We calculated the change in volume per atom, substitution energy and distance to the site's neighbours of 6 bromine-doped crystals with r2SCAN+D4, using the unnamed code, and collected the results in this table.

```
crystal     crystal structure                      defect  change in volume (%)  substitution energy (eV)  mean distance to neighbours (Å)
GaN               zinc blende  Br-doped, cell of 32 atoms                   6.4                     5.842                            2.547
Ga2CuAsSe2              I-4m2  Br-doped, cell of 30 atoms                   2.0                     1.123                            2.659
Zn2In2S5                  R3m  Br-doped, cell of 36 atoms                   2.5                     0.750                            2.420
Na3ClO                  Pm-3m  Br-doped, cell of 40 atoms                   0.6                     0.247                            3.178
Ag3AsS4                Pmn2_1  Br-doped, cell of 32 atoms                   1.9                    -0.056                            2.781
Bi2Te2S                  R-3m  Br-doped, cell of 35 atoms                   0.4                    -0.232                            3.097
```

Among these, Br-doped GaN has the largest change in volume per atom (6.4 %) and Br-doped Bi2Te2S has the smallest change in volume per atom (0.4 %). On the whole, a higher substitution energy goes along with a larger change in volume per atom in this table. Br-doped Ga2CuAsSe2 doesn't follow this tendency: its substitution energy is higher than that of Br-doped Zn2In2S5 (1.123 eV against 0.750 eV), yet its change in volume per atom is smaller (2.0 % against 2.5 %). All defects here are neutral. Their energies refer to atoms exchanged with the pure elements.